## Shear modulus and elastic constant C13 across a set of crystals of four elements

For 8 crystals of four elements, the shear modulus and elastic constant C13 were calculated with PET-OMAD-S using UPET, and the results are collected in the following table.

```
crystal             shear modulus (GPa)  C13 (GPa)
AlAgSiTe4 (I-4)                   19.37      25.58
Zn2CdHgTe4 (R3m)                  16.45      29.96
Al2GaIn3As6 (P3m1)                28.83      33.18
Cd4TeSe2S (P3m1)                  15.01      34.37
Mg2ZnCd4Se7 (R3m)                 14.67      36.42
AlGaAg2Se4 (I-4)                  14.09      50.18
MgZn2CdS4 (I-42m)                 23.66      56.85
AlB2PN2 (P3m1)                   122.06      88.16
```

Of the crystals listed, AlB2PN2 has the highest shear modulus (122.06 GPa), while the lowest shear modulus belongs to AlGaAg2Se4 (14.09 GPa). Comparing the shear modulus with the elastic constant C13 across the table reveals no clear trend.